# Volume per atom and band gap of crystals that contain oxygen

Below are 16 crystals that contain oxygen. The volume per atom and band gap shown for them are r2SCAN results from the unnamed code.

| crystal | structure | volume per atom (Å³) | band gap (eV) |
|---|---|---|---|
| Ti4In2SiO | P-3m1 | 16.55 | 0.00 |
| VO2 | C2/m | 11.26 | 0.00 |
| NbRuPb2O6 | P4/mmm | 12.91 | 0.00 |
| HfPb3O8 | Immm | 13.67 | 0.44 |
| Nb2Cu3O8 | P-1 | 11.52 | 0.71 |
| CuCNO | P6_3mc | 12.21 | 1.71 |
| ZrTi2Pb3O9 | P4/mmm | 12.97 | 1.96 |
| Al2CO | P-6m2 | 10.43 | 2.46 |
| MgZrO3 | P4mm | 14.17 | 2.89 |
| ZrSnO3 | R3m | 14.69 | 3.20 |
| Ba2H3NO6 | P-62m | 13.24 | 3.24 |
| SrCaZr2O6 | Cmmm | 13.59 | 3.84 |
| Ca2TaAlO6 | Fm-3m | 11.27 | 4.15 |
| LuGaO3 | R-3c | 10.72 | 4.65 |
| SiGeO4 | C2/m | 9.43 | 4.73 |
| Ac4BrCl3O4 | I4mm | 22.07 | 4.86 |

Take HfPb3O8 and SrCaZr2O6. The volume per atom barely differs, 13.67 Å³ versus 13.59 Å³. The band gap does differ, 0.44 eV versus 3.84 eV. Does the band gap follow the volume per atom? In this table, not in any clear way.